This table covers 10 crystals that contain tin. Their minimum direct gaps were obtained from calculations with SCAN in VASP 6.6.1. Before these calculations, the structures had been relaxed using PBE. The mean atomic mass is given by the composition alone and requires no calculation of the crystal.

```
crystal	mean atomic mass (u)	minimum direct gap (eV)
Si2SnO6 (C222)	30.10	3.7
CaZr2SnO6 (P4/mmm)	43.72	2.9
CaZr2SnS6 (P4/mmm)	53.36	1.0
KLuSn2O6 (Amm2)	54.75	2.4
Sn3N4 (P6_3/m)	58.88	0.2
SnS2 (Fd-3m)	60.94	1.5
BaSn3Pb2O9 (P4/mmm)	70.12	1.8
CaZr2SnSe6 (P4/mmm)	81.51	0.5
Cs2Sn2Br3Cl3 (P-4m2)	84.93	1.1
PbSnS2 (R-3m)	97.51	0.2
```

Crystals with a larger minimum direct gap generally have a lower mean atomic mass. One departure from the trend concerns Cs2Sn2Br3Cl3 and Sn3N4. The minimum direct gap is 1.1 eV for Cs2Sn2Br3Cl3 and 0.2 eV for Sn3N4, while the mean atomic mass is 84.93 u and 58.88 u respectively, so the mean atomic mass of Cs2Sn2Br3Cl3 is higher. Whether all of these crystals can be prepared is not shown by such calculations, and several exist only in theory.